**Substitution energy and change in volume per atom of gallium-doped crystals**

Calculated with PBEsol in VASP 6.6.1, the substitution energy and change in volume per atom of 12 gallium-doped crystals are summarized in the following table.

```
crystal    crystal structure                                                                defect  substitution energy (eV)  change in volume (%)
ScInO3                   R3c                                            Ga-doped, cell of 40 atoms                    -0.446                 -1.48
TaNbAl6                 C2/m                                            Ga-doped, cell of 24 atoms                     0.003                 -0.04
Al3Cu                  P-3m1                                            Ga-doped, cell of 36 atoms                     0.078                 -0.02
Al2CdSe4                 I-4                                            Ga-doped, cell of 35 atoms                     0.669                  0.06
Ti2Zn3Ge3               C2/m                                            Ga-doped, cell of 24 atoms                    -0.313                  0.26
Si2Ge                  P-3m1    Ga-doped, +1% biaxial strain in the (0001) plane, cell of 24 atoms                     0.468                  0.39
SiGe                   P-3m1  Ga-doped, −1.2% biaxial strain in the (0001) plane, cell of 32 atoms                     0.282                  0.48
CoNiSi4                 Pmmn                                            Ga-doped, cell of 24 atoms                     0.535                  1.02
Mg4ZnO5                 R-3m                                            Ga-doped, cell of 40 atoms                     1.388                  1.31
MgZnO2                  Amm2                                            Ga-doped, cell of 24 atoms                     0.929                  2.06
Co9S8                  Fm-3m                                            Ga-doped, cell of 34 atoms                     2.020                  4.34
SiO2                    C2/c                                            Ga-doped, cell of 24 atoms                     5.639                  5.62
```

Crystals with a larger change in volume per atom tend to have a higher substitution energy as well. Exceptions do occur. Ga-doped SiGe has a larger change in volume per atom than Ga-doped Al2CdSe4 (0.48 % against 0.06 %), yet its substitution energy is lower (0.282 eV against 0.669 eV).

All defects considered are neutral. Their energies are given for atoms exchanged with the pure elements.